**Debye temperature and heat capacity at 300 K across crystals of space group Cm that contain nitrogen**

We now look at 8 crystals of space group Cm that contain nitrogen. Their Debye temperature and heat capacity at 300 K, as given below, come from PBEsol calculations carried out in VASP 6.6.1.

```
crystal  elastic Debye temperature (K)  isobaric heat capacity at 300 K (J/(K·mol of atoms))
ScAl3N4                         730.71                                                  16.4
InAlN2                          536.60                                                  17.7
AlBN2                          1151.86                                                  13.0
Sc3GaN4                         550.93                                                  18.7
Ga3InN4                         531.14                                                  18.4
ScGaN2                          519.35                                                  18.6
AlB3N4                         1382.61                                                  11.0
GaAl3N4                         807.41                                                  16.0
```

AlB3N4 has the highest Debye temperature of the table, 1382.61 K. At the other end is ScGaN2, with 519.35 K. There is a general tendency for the heat capacity at 300 K to be lower in crystals whose Debye temperature is higher. Compare Sc3GaN4 with Ga3InN4. Although the Debye temperature of Sc3GaN4 (550.93 K) is higher than that of Ga3InN4 (531.14 K), the heat capacity at 300 K of Sc3GaN4 (18.7 J/(K·mol of atoms)) is higher than that of Ga3InN4 (18.4 J/(K·mol of atoms)). For the 5 crystals that contain aluminium, the mean Debye temperature comes to 921.84 K. The remaining crystals average 533.81 K.